**Density, mean nearest-neighbour distance and minimum direct gap for crystals of space group P4/nmm**

This page collects calculated density, mean nearest-neighbour distance and minimum direct gap for 17 crystals of space group P4/nmm. The calculations used PBE+D3(BJ) as implemented in Quantum ESPRESSO 7.5. Only the mean atomic mass is not a calculated value. It is derived from the formula.

```
crystal  mean atomic mass (u)  density (g/cm³)  mean nearest-neighbour distance (Å)  minimum direct gap (eV)
BiIO                   117.29            7.978                                2.695                    1.850
LuIO                   105.96            8.021                                2.546                    3.521
Bi2S2O                  99.62            7.670                                2.508                    0.893
SrIBr                   98.14            4.367                                3.287                    3.173
CuI                     95.22            6.356                                2.645                    1.500
LaBiS2O                 85.60            6.321                                2.521                    0.898
SrHI                    71.84            4.796                                2.787                    3.133
CuBr                    71.72            5.766                                2.506                    0.887
SrHBr                   56.18            4.429                                2.720                    3.682
BaSnF4                  55.34            5.223                                2.347                    3.568
CaPbF4                  53.88            5.621                                2.291                    4.247
MgSnO2                  43.75            5.026                                2.062                    1.756
CaSnF4                  39.13            4.285                                2.238                    3.616
CaCdF4                  38.08            4.322                                2.224                    2.901
CaGeF4                  31.45            3.775                                2.137                    4.213
NaHS                    18.69            1.737                                1.838                    3.278
LiHO                     7.98            1.588                                1.290                    4.407
```

SrIBr has the largest mean nearest-neighbour distance, at 3.287 Å. LiHO has the smallest, at 1.290 Å. The mean nearest-neighbour distance and the mean atomic mass tend to rise together: where the mean nearest-neighbour distance is larger, the mean atomic mass is usually higher. Compare SrHBr and Bi2S2O: the mean nearest-neighbour distance of SrHBr is larger (2.720 Å against 2.508 Å), while its mean atomic mass of 56.18 u is lower than the 99.62 u of Bi2S2O.